Distance to the site's neighbours, density of states near the Fermi level and maximum atomic spin moment of point defects in crystals that contain iron

This table covers 10 point defects in crystals that contain iron. It shows the distance to the site's neighbours, density of states near the Fermi level and maximum atomic spin moment of each. The values were computed with PBEsol, using the unnamed plane-wave code.

```
crystal       crystal structure                      defect  mean distance to neighbours (Å)  DOS within 0.4 eV of the Fermi level (states/eV per atom)  max. spin moment of an atom (μB)
VFe2N3                     P3m1  Mn-doped, cell of 24 atoms                            1.850                                                      0.716                               1.3
Fe2MoB4                    Immm  Re-doped, cell of 35 atoms                            2.368                                                      0.528                               0.6
FeSi                  CsCl type  Co-doped, cell of 32 atoms                            2.374                                                      0.490                               0.4
Al3Fe5                    Im-3m  Ga-doped, cell of 32 atoms                            2.431                                                      1.020                               2.2
FeNi3                Cu3Au type                      25% Mo                            2.497                                                      0.981                               3.0
Fe3Co5Pd2                  P3m1                    11.1% Cu                            2.551                                                      1.156                               2.7
Fe3Ni4Pd3Pt2               P2/m  Co-doped, cell of 24 atoms                            2.561                                                      0.867                               3.1
Zr2GaFe3               P6_3/mmc  Sn-doped, cell of 36 atoms                            2.583                                                      0.712                               1.5
Fe4Ni7Pt5                 P-4m2                      10% Ag                            2.596                                                      0.909                               3.1
FeGe                      P2_13  Mn-doped, cell of 32 atoms                            2.638                                                      0.816                               2.1
```

3 crystals contain nickel. Their mean maximum atomic spin moment is 3.1 μB. The mean for the others is 1.5 μB. Crystals with a higher density of states near the Fermi level mostly have a larger maximum atomic spin moment as well. This is a tendency, not a strict rule. Ga-doped Al3Fe5 and Co-doped Fe3Ni4Pd3Pt2 go against this tendency. Ga-doped Al3Fe5 has the higher density of states near the Fermi level, 1.020 states/eV per atom against 0.867 states/eV per atom. Yet its maximum atomic spin moment is smaller, 2.2 μB against 3.1 μB.